# Surface energy and band gap in a set of films that contain barium

The table below gives the surface energy and band gap of 10 films that contain barium, calculated with r2SCAN in GPAW 26.7.0.

| crystal | crystal structure | film | surface energy (J/m²) | band gap (eV) |
|---|---|---|---|---|
| BaSn3(0001) | P6_3/mmc | 10.8 Å | 0.3 | 0.00 |
| BaPdAs(11-20) | P-6m2 | 4.3 Å | 0.8 | 0.00 |
| Ba2N(11-20) | R-3m | 9.8 Å | 0.4 | 0.00 |
| BaH2(100) | Pnma | 6.6 Å | 0.4 | 3.07 |
| Ba2Li2CS(11-20) | P-6m2 | 8.3 Å | 0.5 | 0.31 |
| BaClF(100) | P4/nmm | 8.7 Å | 0.5 | 5.88 |
| Ba2S3(110) | I4_1md | 8.3 Å | 0.5 | 2.43 |
| BaRh2As2(101) | I4/mmm | 3.8 Å | 1.0 | 0.00 |
| Ba2YNbO6(110) | Fm-3m | 6.0 Å | 1.3 | 2.72 |
| Ba2TlPCl2(11-20) | P-6m2 | 4.4 Å | 0.4 | 0.69 |

There is no evident trend linking the surface energy to the band gap across these entries. The surface energy ranges from 0.3 J/m² for BaSn3(0001) up to 1.3 J/m² for Ba2YNbO6(110).